**Density and mean nearest-neighbour distance of crystals that contain hafnium, calculated**

We calculated density and mean nearest-neighbour distance for 8 crystals that contain hafnium. The runs used SevenNet-0 in SevenNet 0.13.0. Results are in the table. The mean atomic mass is not a calculated result. It follows from the formula.

| crystal | structure | mean atomic mass (u) | density (g/cm³) | mean nearest-neighbour distance (Å) |
|---|---|---|---|---|
| ZrHf3N2 | Amm2 | 109.1 | 11.49 | 2.23 |
| Zr3HfSe8 | R-3m | 90.3 | 6.33 | 2.84 |
| BaHfSO2 | P4/mmm | 76.0 | 6.93 | 2.38 |
| ZrHf2SnO8 | I-42m | 57.9 | 8.27 | 2.05 |
| ZrHfO4 | I-4m2 | 55.6 | 6.34 | 2.08 |
| HfVSn2O8 | Immm | 49.6 | 6.80 | 2.02 |
| HfVO4 | P-42_1m | 48.9 | 6.99 | 1.97 |
| HfTiO4 | C2/m | 48.4 | 6.19 | 1.98 |

The mean nearest-neighbour distance ranges from 1.97 Å for HfVO4 to 2.84 Å for Zr3HfSe8. In most cases, a larger mean nearest-neighbour distance goes with a higher mean atomic mass. Zr3HfSe8 and ZrHf3N2 do not fit. With 2.84 Å against 2.23 Å, Zr3HfSe8 has the larger mean nearest-neighbour distance. Its mean atomic mass, 90.3 u, is nonetheless lower than that of ZrHf3N2, 109.1 u.